We collect here the defect formation energy and outward shift of the neighbours of 11 point defects in crystals that contain calcium. PET-OMat-S+D3(BJ) calculations in UPET provide every value.

| crystal | crystal structure | defect | defect formation energy (eV) | mean outward shift of neighbours (Å) |
|---|---|---|---|---|
| CaF2 | fluorite | F vacancy, cell of 23 atoms | 0.922 | 0.01 |
| CsCaH3 | cubic perovskite | H vacancy, cell of 39 atoms | 1.167 | 0.12 |
| Ca4ZrHf3S12 | Pm | S vacancy (site 10 of 12), cell of 39 atoms | 3.712 | 0.44 |
| CaMg2I6 | – | Mg vacancy, sheet, cell of 26 atoms | 4.620 | -0.10 |
| Ca2Ge | I4/mmm | Ca vacancy, +1.5% biaxial strain in the (001) plane, cell of 23 atoms | 2.848 | 0.11 |
| CaC2 | I4/mmm | C vacancy, cell of 47 atoms | 3.002 | -0.43 |
| SrCa3Hg2Sn2 | P-4m2 | Sr-on-Ca antisite (site 2 of 3), cell of 32 atoms | 0.020 | 0.04 |
| CaSeO4 | I4_1/a | Ca vacancy, cell of 23 atoms | 11.194 | 0.03 |
| CaS | R-3m | Ca vacancy, +1.2% biaxial strain in the (111) plane, cell of 31 atoms | 7.510 | 0.08 |
| CaHfO2F2 | R3m | Ca vacancy, cell of 23 atoms | 10.021 | 0.06 |
| Sr4CaCl10 | Immm | Ca-on-Sr antisite (site 2 of 2), cell of 30 atoms | 0.475 | -0.07 |

At the top of the range in outward shift of the neighbours stands the S vacancy in Ca4ZrHf3S12 with 0.44 Å. At the bottom stands the C vacancy in CaC2 with -0.43 Å. Knowing the outward shift of the neighbours of a crystal here tells little about its defect formation energy. Each defect is neutral, and its energy counts atoms as exchanged with the pure elements.